We calculate formation energy and maximum atomic spin moment for 6 crystals of space group I-43m with PBE+U, running VASP 6.6.1, and list the results below. Mean atomic mass needs no calculation. The formula fixes it.

```
crystal     formation energy (eV/atom)  mean atomic mass (u)  max. spin moment of an atom (μB)
Li12EuMg16                      −0.009                 21.52                              6.81
Eu3In4Ir4                       −0.337                153.09                              6.75
Mn4Zn3O6F6                      −1.881                 32.94                              4.21
Rb3GdO3                         −2.022                 65.95                              6.87
Zn3Cr4O6F6                      −2.052                 32.32                              3.06
Ba4V7O16                        −2.693                 43.03                              1.77
```

Rb3GdO3 has the largest maximum atomic spin moment in the table, at 6.87 μB, and Ba4V7O16 the smallest, at 1.77 μB. The table shows the formation energy mostly following the maximum atomic spin moment: larger maximum atomic spin moment, higher formation energy. Compare Rb3GdO3 with Eu3In4Ir4: the maximum atomic spin moment of Rb3GdO3 is larger (6.87 μB against 6.75 μB), and still its formation energy is lower, at −2.022 eV/atom against −0.337 eV/atom. A close match in maximum atomic spin moment (6.75 μB for Eu3In4Ir4, 6.87 μB for Rb3GdO3) goes with a clear difference in formation energy (−0.337 eV/atom against −2.022 eV/atom).